# Maximum zone-centre phonon frequency without LO shift, minimum optical phonon frequency and mean nearest-neighbour distance across crystals that contain lead

Here is a table of 8 crystals that contain lead with their maximum zone-centre phonon frequency without LO shift, minimum optical phonon frequency and mean nearest-neighbour distance, all calculated with r2SCAN in VASP 6.6.1.

```
crystal               max. phonon at Γ, no LO shift (cm⁻¹)  min. optical phonon at Γ (cm⁻¹)  mean nearest-neighbour distance (Å)
BaPb2 (CdI2 type)                                    106.2                             75.5                               3.2486
In2Pb (antifluorite)                                  85.0                             77.8                               3.1730
SiPbAs2 (I-42d)                                      398.5                             36.3                               2.5238
WPb2 (P6_222)                                        153.5                             37.9                               2.9636
NbPbAsO6 (P312)                                      739.3                            -43.3                               1.9432
BaPbPBr (Pmm2)                                       268.8                            -35.9                               2.9152
MnPbO3 (P6_3/mmc)                                    691.6                            -76.6                               2.0701
Pb2TeSe (R-3m)                                       123.9                             23.1                               3.1446
```

Looking at the mean nearest-neighbour distance, the range runs from 1.9432 Å for NbPbAsO6 up to 3.2486 Å for BaPb2. Crystals with a higher maximum zone-centre phonon frequency without LO shift tend to have a smaller mean nearest-neighbour distance, though this is a tendency rather than a strict rule. BaPb2 goes against this. Its maximum zone-centre phonon frequency without LO shift is higher than that of In2Pb (106.2 cm⁻¹ against 85.0 cm⁻¹), yet its mean nearest-neighbour distance is larger (3.2486 Å against 3.1730 Å). Keep in mind that the phonon table reports imaginary frequencies as negative values. A structure that has one is not stable in this form.